Defect formation energy, maximum gap near the Fermi level and maximum shift of a host atom of selected copper interstitials

For 6 copper interstitials, the defect formation energy, maximum gap near the Fermi level and maximum shift of a host atom given below were computed with VASP 6.6.1 at the r2SCAN level.

<table>
<tr><th>crystal</th><th>crystal structure</th><th>defect</th><th>defect formation energy (eV)</th><th>max. gap near the Fermi level (eV)</th><th>max. shift of a host atom (Å)</th></tr>
<tr><td>SiGe5N8</td><td>Pm</td><td>Cu interstitial, cell of 29 atoms</td><td>3.717</td><td>2.024</td><td>0.41</td></tr>
<tr><td>NaSbTe2</td><td>R-3m</td><td>Cu interstitial, cell of 29 atoms</td><td>1.383</td><td>0.837</td><td>0.29</td></tr>
<tr><td>Si4SnC5</td><td>R3m</td><td>Cu interstitial, cell of 41 atoms</td><td>5.481</td><td>1.259</td><td>0.12</td></tr>
<tr><td>HfC</td><td>zinc blende</td><td>Cu interstitial, cell of 33 atoms</td><td>−0.386</td><td>0.623</td><td>0.12</td></tr>
<tr><td>ZnGeP2</td><td>I-42d</td><td>Cu interstitial, cell of 33 atoms</td><td>2.122</td><td>0.931</td><td>0.09</td></tr>
<tr><td>ThSO</td><td>P4/nmm</td><td>Cu interstitial, cell of 25 atoms</td><td>2.229</td><td>1.184</td><td>0.05</td></tr>
</table>

Crystals with a larger maximum gap near the Fermi level tend to have a higher defect formation energy. This tendency is not without exceptions. Although the Cu interstitial in SiGe5N8 has the larger maximum gap near the Fermi level (2.024 eV against 1.259 eV for the Cu interstitial in Si4SnC5), its defect formation energy of 3.717 eV is lower than that of the Cu interstitial in Si4SnC5, 5.481 eV. The highest defect formation energy in the table, 5.481 eV, belongs to the Cu interstitial in Si4SnC5, and the lowest, −0.386 eV, to the Cu interstitial in HfC. All defects are neutral, and their energies refer to the exchange of atoms with the pure elements.